# Crystals of space group C2/m: volume per atom and density

We calculated the volume per atom and density of 14 crystals of space group C2/m. The method was MACE-MPA-0, and the program was MACE. The column for mean atomic mass needs no calculation. The formula of each crystal determines it.

```json
[
  {"crystal": "Pb4Te3Se", "volume per atom (Å³)": 34.06, "density (g/cm³)": 7.9, "mean atomic mass (u)": 161.3},
  {"crystal": "Ge4Te2SeS", "volume per atom (Å³)": 24.11, "density (g/cm³)": 5.7, "mean atomic mass (u)": 82.1},
  {"crystal": "Zr4CuAg", "volume per atom (Å³)": 20.50, "density (g/cm³)": 7.2, "mean atomic mass (u)": 89.4},
  {"crystal": "Bi4AsBrO4", "volume per atom (Å³)": 20.01, "density (g/cm³)": 8.8, "mean atomic mass (u)": 105.5},
  {"crystal": "ZrGa6W", "volume per atom (Å³)": 16.13, "density (g/cm³)": 8.9, "mean atomic mass (u)": 86.7},
  {"crystal": "InCu2", "volume per atom (Å³)": 15.66, "density (g/cm³)": 8.5, "mean atomic mass (u)": 80.6},
  {"crystal": "Y2InCu3O6", "volume per atom (Å³)": 15.46, "density (g/cm³)": 5.2, "mean atomic mass (u)": 48.3},
  {"crystal": "BaSnP2O8", "volume per atom (Å³)": 14.92, "density (g/cm³)": 4.1, "mean atomic mass (u)": 37.2},
  {"crystal": "Cu4Ag", "volume per atom (Å³)": 13.29, "density (g/cm³)": 9.0, "mean atomic mass (u)": 72.4},
  {"crystal": "Ni2Pt", "volume per atom (Å³)": 12.71, "density (g/cm³)": 13.6, "mean atomic mass (u)": 104.2},
  {"crystal": "Zr2NbN3", "volume per atom (Å³)": 11.82, "density (g/cm³)": 7.4, "mean atomic mass (u)": 52.9},
  {"crystal": "FeNi", "volume per atom (Å³)": 11.43, "density (g/cm³)": 8.3, "mean atomic mass (u)": 57.3},
  {"crystal": "Ga4GeO8", "volume per atom (Å³)": 11.30, "density (g/cm³)": 5.4, "mean atomic mass (u)": 36.9},
  {"crystal": "Ta2Nb3N5", "volume per atom (Å³)": 11.26, "density (g/cm³)": 10.5, "mean atomic mass (u)": 71.1}
]
```

The volume per atom of Pb4Te3Se is the largest in this set, at 34.06 Å³. At the other end, Ta2Nb3N5 has a volume per atom of 11.26 Å³. The volume per atom generally increases with the mean atomic mass. This holds for most, though not necessarily all, of the crystals. Compare Ni2Pt with InCu2. The mean atomic mass is 104.2 u for Ni2Pt and 80.6 u for InCu2. The volume per atom, however, is 12.71 Å³ for Ni2Pt and 15.66 Å³ for InCu2, so that of Ni2Pt is smaller. Ta2Nb3N5 and BaSnP2O8 form another exception. The mean atomic mass of Ta2Nb3N5 (71.1 u) is higher than that of BaSnP2O8 (37.2 u). The volume per atom of Ta2Nb3N5 (11.26 Å³) is, however, smaller than that of BaSnP2O8 (14.92 Å³).